**Density and volume per atom of crystals of space group F-43m**

For 6 crystals of space group F-43m, the table gives the density and volume per atom. These are calculated values, obtained with PBE in ABINIT. The mean atomic mass is fixed by the composition, so it is given here without any calculation.

```
crystal     density (g/cm³)  volume per atom (Å³)  mean atomic mass (u)
Al5AgS8                3.14                18.863                  35.7
SrCaZrTiO6             4.60                13.100                  36.3
SrCaZrSnO6             5.16                13.959                  43.4
BaSrZrTiO6             5.59                13.655                  46.0
LiMgPdSn               6.14                17.329                  64.1
LiMgAuSn               7.64                18.861                  86.7
```

Of all the crystals in the table, Al5AgS8 has the largest volume per atom, 18.863 Å³, and SrCaZrTiO6 the smallest, 13.100 Å³. If we sort the crystals by density, their volume per atom follows no clear pattern.

The density of a crystal is its mean atomic mass divided by its volume per atom. With the mass in u and the volume in Å³, multiplying by 1.6605 gives the density in g/cm³. The mean volume per atom is 13.571 Å³ for the 3 crystals that contain oxygen and 18.351 Å³ for all the others.